**Table of band gap, ionisation energy and electron affinity for films with (010) faces that contain phosphorus**

I ran HSE06@PBE calculations in GPAW 26.7.0 for 13 films with (010) faces that contain phosphorus, and the table collects the resulting band gap, ionisation energy and electron affinity. All structures used here come from an earlier relaxation with PBEsol.

\begin{tabular}{lrrrrr}
\hline
crystal & crystal structure & film & band gap (eV) & ionisation energy (eV) & electron affinity (eV) \\
\hline
Ag3SnP7(010) & P2\_1/m & 16.5 Å & 0.61 & 5.456 & 4.8 \\
Al2GaInP4(010) & Cm & 9.8 Å & 1.71 & 5.937 & 4.2 \\
Ga2InP3(010) & Imm2 & 11.8 Å & 1.52 & 5.705 & 4.2 \\
Al2GaAsP2(010) & Imm2 & 17.6 Å & 1.61 & 5.732 & 4.1 \\
AlInP2(010) & Cm & 6.0 Å & 1.91 & 6.031 & 4.1 \\
Al3Ga2As3P2(010) & Cm & 7.9 Å & 1.88 & 5.801 & 3.9 \\
Al2GaP2N(010) & – & 12 Å, N at the surface & 1.50 & 5.222 & 3.7 \\
GaIn3As2P2(010) & Cm & 8.3 Å & 1.78 & 5.462 & 3.7 \\
AlGaAsP(010) & Pmc2\_1 & 6.8 Å & 1.89 & 5.562 & 3.7 \\
AlGaPN(010) & Cm & 7.0 Å & 1.81 & 5.340 & 3.5 \\
AlGaInP3(010) & Cm & 3.9 Å & 2.72 & 6.130 & 3.4 \\
AlGa4As4P(010) & Cm & 4.0 Å & 2.38 & 5.771 & 3.4 \\
B4PN3(010) & Cm & 5.4 Å & 3.83 & 6.412 & 2.6 \\
\hline
\end{tabular}

On the whole, the electron affinity goes down as the band gap goes up: where the band gap is larger, the electron affinity is usually smaller. An example that does not fit is AlInP2(010) against Al2GaP2N(010): 1.91 eV against 1.50 eV in band gap, but 4.1 eV against 3.7 eV in electron affinity, so the electron affinity of AlInP2(010) is larger. At the top end of the electron affinity column sits Ag3SnP7(010) with 4.8 eV. At the bottom end sits B4PN3(010) with 2.6 eV.